Point defects in crystals that contain oxygen: distance to the site's neighbours and change in volume per atom

Listed below are 17 point defects in crystals that contain oxygen with their distance to the site's neighbours and change in volume per atom. These are calculated values, obtained with PBE in SIESTA 5.4.2.

| crystal | crystal structure | defect | mean distance to neighbours (Å) | change in volume (%) |
|---|---|---|---|---|
| K2CaC2O6 | R-3m | 25% Sr | 2.7515 | -4.511 |
| HfO2 | P4_2/nmc | 12.5% Si, +3% biaxial strain in the (001) plane | 1.7260 | -3.499 |
| Pt3PO4F3 | R3 | 12.5% N | 1.8135 | -1.034 |
| ZnCdO2 | P3m1 | 5.56% N, −2.4% biaxial strain in the (0001) plane | 2.1187 | 0.237 |
| KLaTi2O6 | Amm2 | 8.33% F | 2.1738 | 0.804 |
| TiSiO4 | Cmmm | 6.25% F | 2.0861 | 0.848 |
| HfSn3O8 | P2/m | 6.25% N | 2.1536 | 0.916 |
| PbO2 | P4_2/mnm | N-doped, cell of 24 atoms | 2.2990 | 1.040 |
| WMoO6 | P4/mmm | Nb-doped, cell of 32 atoms | 1.9696 | 1.187 |
| Ir3RuO8 | Cmmm | 6.25% F | 2.1037 | 1.189 |
| WO3 | P4/ncc | 8.33% N | 1.8182 | 1.274 |
| La3YO6 | Cm | 16.7% N | 2.3936 | 1.294 |
| Ta2O5 | Cmmm | 10% F | 2.2495 | 1.518 |
| SiGeSn2O8 | Cmmm | Bi-doped, cell of 24 atoms | 2.2094 | 3.860 |
| TiRuO4 | Cmmm | 25% N | 2.0522 | 4.587 |
| HfGe2SnO8 | I-4 | 12.5% F | 2.1169 | 7.880 |
| RuWO4 | Cmmm | 25% P | 2.3681 | 23.435 |

The distance to the site's neighbours is largest for K2CaC2O6 with 25% Sr and smallest for HfO2 with 12.5% Si, at 2.7515 Å and 1.7260 Å. As far as this table shows, the distance to the site's neighbours gives no clear indication of the change in volume per atom. For La3YO6 with 16.7% N and RuWO4 with 25% P, the distance to the site's neighbours hardly differs (2.3936 Å against 2.3681 Å), while the change in volume per atom differs clearly (1.294 % against 23.435 %).